Here you find 6 crystals of space group P-6m2. For each of them, the shear modulus and formation energy were calculated with PBE+D3(BJ) in CP2K, and the table shows the results.

```
crystal,shear modulus (GPa),formation energy (eV/atom)
BaAlSi,41.22,-0.3933
BaAlGe,36.20,-0.4925
Al2SeS,21.12,-0.7926
In2SeS,15.33,-0.5478
CsRbMg2Cl6,6.94,-2.0914
Rb4PBr,5.78,-0.7482
```

On the whole, the shear modulus rises with the formation energy: where the formation energy is higher, the shear modulus is mostly higher too. In2SeS and Al2SeS go against this tendency. The formation energy is -0.5478 eV/atom for In2SeS and -0.7926 eV/atom for Al2SeS, so it is higher for In2SeS, but the shear modulus of In2SeS is lower: 15.33 GPa compared with 21.12 GPa. The highest shear modulus in the table belongs to BaAlSi and the lowest shear modulus to Rb4PBr.